Computed lattice parameter a, formation energy and density of crystals of the Cu3Au type that contain palladium

For 9 crystals of the Cu3Au type that contain palladium, the lattice parameter a, formation energy and density listed in the table are results of calculations carried out with SIESTA 5.4.2 at the PBEsol level. Only the mean atomic mass is independent of the calculations, being determined by the formula alone.

| crystal | a (Å) | formation energy (eV/atom) | density (g/cm³) | mean atomic mass (u) |
|---|---|---|---|---|
| Cd3Pd | 4.17 | -0.23 | 10.16 | 110.9 |
| FePd3 | 3.82 | -0.10 | 11.17 | 93.8 |
| Au3Pd | 4.05 | -0.06 | 17.49 | 174.3 |
| AlPd3 | 3.85 | -0.63 | 10.06 | 86.6 |
| PdPt3 | 3.90 | -0.02 | 19.35 | 172.9 |
| NiPd3 | 3.79 | 0.04 | 11.52 | 94.5 |
| Mg3Pd | 4.17 | -0.34 | 4.11 | 44.8 |
| ScPd3 | 3.94 | -0.88 | 9.89 | 91.1 |
| Pd3Ru | 3.84 | 0.21 | 12.31 | 105.1 |

- In most of these crystals a higher density is matched by a higher formation energy, although this holds as a tendency rather than a rule.
- One pair that goes against it is Au3Pd and NiPd3. Although Au3Pd has the higher density, 17.49 g/cm³ compared with 11.52 g/cm³, its formation energy of -0.06 eV/atom is lower than the 0.04 eV/atom of NiPd3.
- The comparison of PdPt3 with Pd3Ru also breaks the pattern: with 19.35 g/cm³ against 12.31 g/cm³, PdPt3 has the higher density of the two, while its formation energy (-0.02 eV/atom) is lower than that of Pd3Ru (0.21 eV/atom).